Table of mean nearest-neighbour distance and Drude plasma energy: crystals that contain palladium

The table gives mean nearest-neighbour distance and Drude plasma energy for 14 crystals that contain palladium, calculated with PBEsol in the unnamed plane-wave code. The column of mean atomic mass needs no calculation, only the formula.

| crystal | structure | mean nearest-neighbour distance (Å) | Drude plasma energy (eV) | mean atomic mass (u) |
|---|---|---|---|---|
| VPdSi | P4/nmm | 2.5034 | 4.04 | 61.82 |
| PdTeSe | P3m1 | 2.5977 | 5.32 | 104.33 |
| NiPdSn2 | P-3m1 | 2.6119 | 6.88 | 100.63 |
| In3NiPd | P3m1 | 2.6785 | 5.34 | 101.91 |
| Pd2Mo | I4/mmm | 2.6963 | 2.71 | 102.93 |
| PdTe2 | CdI2 type | 2.6968 | 5.69 | 120.54 |
| PdSn | NiAs type | 2.7238 | 7.32 | 112.56 |
| InCuPd2 | P4/mmm | 2.7313 | 4.94 | 97.80 |
| AgPdSn2 | P-3m1 | 2.7386 | 7.01 | 112.93 |
| PdPt3 | Cmmm | 2.7540 | 7.78 | 172.91 |
| AgPd | Pmmn | 2.7563 | 5.24 | 107.15 |
| AgPd | P4/nmm | 2.7683 | 6.14 | 107.15 |
| Ag2AuPd | P-6m2 | 2.8097 | 7.18 | 129.78 |
| Ag3Pd | I4/mmm | 2.8214 | 7.32 | 107.51 |

The mean atomic mass and the Drude plasma energy broadly rise together in this table. AgPd (Pmmn) goes against this. Its mean atomic mass is higher than that of NiPdSn2 (107.15 u against 100.63 u), yet its Drude plasma energy is lower (5.24 eV against 6.88 eV). PdPt3 has the highest Drude plasma energy in the table, at 7.78 eV, and Pd2Mo the lowest, at 2.71 eV.